## Density, mean nearest-neighbour distance and formation energy for a set of crystals of three elements

The data set covers 7 crystals of three elements. For each of them the table gives the density, mean nearest-neighbour distance and formation energy, calculated with PET-OMAD-S in UPET.

| crystal | structure | density (g/cm³) | mean nearest-neighbour distance (Å) | formation energy (eV/atom) |
|---|---|---|---|---|
| Al2InN3 | Immm | 5.937 | 2.0437 | -0.71 |
| Sc3In2N5 | C2/m | 6.160 | 2.2292 | -1.16 |
| GaInSe2 | I4/mcm | 5.778 | 2.6127 | -0.47 |
| Ge5Te4Se | R3m | 5.648 | 2.6891 | 0.07 |
| MgScGe | P6_3/mmc | 4.239 | 2.7632 | -0.49 |
| KZnSb | P6_3mc | 3.662 | 2.8835 | -0.28 |
| Na4AsI | I4/mmm | 2.617 | 3.1354 | -0.53 |

Crystals with a higher density mostly have a smaller mean nearest-neighbour distance. This does not hold for Sc3In2N5 and Al2InN3: Sc3In2N5 has the higher density of the two, 6.160 g/cm³ against 5.937 g/cm³, and still the larger mean nearest-neighbour distance, 2.2292 Å against 2.0437 Å. Of all the crystals here, Na4AsI has the largest mean nearest-neighbour distance (3.1354 Å) and Al2InN3 the smallest mean nearest-neighbour distance (2.0437 Å).